The density, elastic constant C12 and volume per atom of 9 crystals of space group R3m were calculated with SevenNet-l3i5+D3(BJ) in SevenNet and are tabulated below.

```
crystal       density (g/cm³)  C12 (GPa)  volume per atom (Å³)
LuScNi2Sb2                8.4      91.59                19.112
BiSbTe3                   7.3      24.04                32.460
BiSbSe3                   7.0      30.27                27.011
ZnHgTeSe                  6.8      39.30                28.705
AlInCdO4                  6.0     118.09                12.487
BiSbS3                    5.9      33.35                24.000
Zn2Cd2TeSe2S              5.3      41.85                26.147
In2SeS                    5.0      34.86                28.328
RbLiIBr                   3.9      20.31                32.256
```

AlInCdO4 has the highest elastic constant C12 in the table, at 118.09 GPa, and RbLiIBr the lowest, at 20.31 GPa. Volume per atom and elastic constant C12 tend to move in opposite directions, a larger volume per atom mostly going with a lower elastic constant C12. ZnHgTeSe departs from this: its volume per atom is larger than that of BiSbSe3 (28.705 Å³ against 27.011 Å³), yet its elastic constant C12 is higher (39.30 GPa against 30.27 GPa). For the 3 crystals that contain bismuth, the mean elastic constant C12 is 29.22 GPa, against 57.67 GPa for the others. Along BiSbS3 33.35 GPa, BiSbSe3 30.27 GPa, BiSbTe3 24.04 GPa, with one element descending its group, the elastic constant C12 drops at every step.